## Results for films that contain germanium: density of states near the Fermi level and work function

For 9 films that contain germanium we calculated density of states near the Fermi level and work function with PBE, using CP2K, and collected the results in the table. Before these calculations, the structures were relaxed with PBEsol.

```
crystal        crystal structure    film  DOS within 0.2 eV of the Fermi level (states/eV per atom)  work function (eV)
TiNbGe4(110)                F222   4.3 Å                                                       0.54                 4.5
SrNi2Ge2(101)             I4/mmm   7.7 Å                                                       0.63                 4.4
CoPdGe2(100)              Pmn2_1   8.5 Å                                                       0.62                 4.4
PtGe2(001)                  Pnnm   4.4 Å                                                       0.46                 4.7
MoSiGe(100)                 I4mm   6.5 Å                                                       0.76                 4.7
NiPdGe2(100)              Pmn2_1   5.2 Å                                                       0.43                 4.3
CdCuGe(010)                 Ima2  12.7 Å                                                       0.42                 4.2
NiPtSiGe(110)               P4mm   4.7 Å                                                       0.25                 4.9
CoNiSiGe(110)               Pmm2   8.9 Å                                                       0.66                 4.8
```

For the density of states near the Fermi level, the two ends of the table are NiPtSiGe(110) at 0.25 states/eV per atom and MoSiGe(100) at 0.76 states/eV per atom. Knowing the density of states near the Fermi level of a crystal in this table tells little about its work function.